Calculated volume per atom and elastic constant C13 for crystals of three elements

The volume per atom and elastic constant C13 of 11 crystals of three elements were computed in UPET at the PET-OMat-S level and are listed here.

```
crystal,structure,volume per atom (Å³),C13 (GPa)
Fe2NiRh,P4/mmm,12.51,131.50
Al6GaSb7,I-4m2,30.20,35.72
In2CuRh,P4/mmm,17.10,101.95
LaCd2Ge2,P-3m1,25.39,37.65
Ga2Cu2Pt,R3m,14.42,90.57
Ni3SO6,R3,9.38,77.71
Ga2TlSb3,I-4m2,32.91,29.57
BaCa2S3,P-3m1,26.55,33.03
MgZn4S5,R3m,20.77,37.88
Al7As3P4,R3m,21.97,37.64
InBN2,P3m1,10.76,101.71
```

Where the elastic constant C13 is higher, the volume per atom is usually smaller. The tendency fails for In2CuRh and Ni3SO6. Although In2CuRh has the higher elastic constant C13, 101.95 GPa against 77.71 GPa, its volume per atom of 17.10 Å³ is larger than the 9.38 Å³ of Ni3SO6. Averaged over the 3 crystals that contain gallium, the volume per atom is 25.84 Å³, against 18.05 Å³ for the rest. The volume per atom ranges from 9.38 Å³ for Ni3SO6 to 32.91 Å³ for Ga2TlSb3.